## Worked example on crystals of space group P-3m1 that contain sulfur: density and mean nearest-neighbour distance

For this exercise, the density and mean nearest-neighbour distance of 11 crystals of space group P-3m1 that contain sulfur were calculated with PET-MAD-S 1.6+D3(BJ), using UPET 0.3.1, and collected in the table below. Only the mean atomic mass was independent of the calculations, being fixed by the formula of each crystal.

```
crystal     density (g/cm³)  mean atomic mass (u)  mean nearest-neighbour distance (Å)
Hf2Se3S                 7.1                104.33                               2.6227
MoSeS                   6.0                 68.99                               2.4474
In2SeS                  5.1                 85.17                               2.5826
Sn3Se2S4                5.0                 71.37                               2.6173
ZrHfS4                  4.9                 66.33                               2.5530
ZrSeS                   4.7                 67.42                               2.6065
TiSn2Se2S4              4.6                 63.50                               2.5577
Ga2SeS                  4.6                 62.62                               2.3934
Pd3P2S8                 3.6                 49.05                               2.1066
Al2SeS                  2.9                 41.25                               2.3779
BS                      2.6                 21.44                               1.8228
```

The largest mean nearest-neighbour distance in the table belonged to Hf2Se3S, at 2.6227 Å, while BS had the smallest mean nearest-neighbour distance, at 1.8228 Å. Crystals with a larger mean nearest-neighbour distance mostly had a higher mean atomic mass as well, though the tendency was not strict. This did not hold for TiSn2Se2S4 and MoSeS. Although the mean nearest-neighbour distance was larger for TiSn2Se2S4 (2.5577 Å) than for MoSeS (2.4474 Å), the mean atomic mass of TiSn2Se2S4 (63.50 u) was lower than that of MoSeS (68.99 u). The crystals Hf2Se3S and ZrSeS had nearly the same mean nearest-neighbour distance, 2.6227 Å and 2.6065 Å, but clearly different mean atomic masses, 104.33 u and 67.42 u. The values Al2SeS 2.3779 Å, Ga2SeS 2.3934 Å, In2SeS 2.5826 Å showed the mean nearest-neighbour distance rising at each step as one element was taken further down its group.